For 11 crystals that contain arsenic I calculated the mean nearest-neighbour distance, Young's modulus, Poisson's ratio and longitudinal speed of sound with SevenNet-l3i5, using SevenNet 0.13.0. The results are in the table.

| crystal | mean nearest-neighbour distance (Å) | Young's modulus (GPa) | Poisson's ratio | longitudinal speed of sound (km/s) |
|---|---|---|---|---|
| BaCuIrAs2 (I-4m2) | 2.663 | 56.9 | 0.3573 | 3.4 |
| In4As3P (Amm2) | 2.635 | 61.5 | 0.2934 | 4.0 |
| RbSrFe4As4 (C2/m) | 2.518 | 66.1 | 0.3207 | 4.0 |
| Ga7Sb2As5 (R3m) | 2.507 | 67.3 | 0.2915 | 4.1 |
| In3AsN2 (P3m1) | 2.266 | 69.1 | 0.3700 | 4.4 |
| Al3BSb3As (R3m) | 2.488 | 66.6 | 0.3128 | 4.7 |
| Ga4SbAsP2 (I-4) | 2.442 | 84.0 | 0.2740 | 4.7 |
| Al10GaInAs12 (Amm2) | 2.489 | 78.8 | 0.2911 | 5.2 |
| TiCrAsC (R3m) | 2.165 | 169.3 | 0.3391 | 6.4 |
| Al4AsP3 (P-4m2) | 2.391 | 101.3 | 0.2962 | 7.1 |
| B3AsP2 (Cmc2_1) | 1.981 | 210.8 | 0.2622 | 8.3 |

Sorting by Young's modulus roughly sorts by longitudinal speed of sound too, since higher Young's moduli tend to come with higher longitudinal speeds of sound. In3AsN2 and Al3BSb3As go against this. In3AsN2 has the higher Young's modulus of the two, 69.1 GPa compared with 66.6 GPa, but its longitudinal speed of sound, 4.4 km/s, is lower than the 4.7 km/s of Al3BSb3As. Of all entries, B3AsP2 comes out with the highest Young's modulus (210.8 GPa). The lowest Young's modulus is that of BaCuIrAs2, at 56.9 GPa.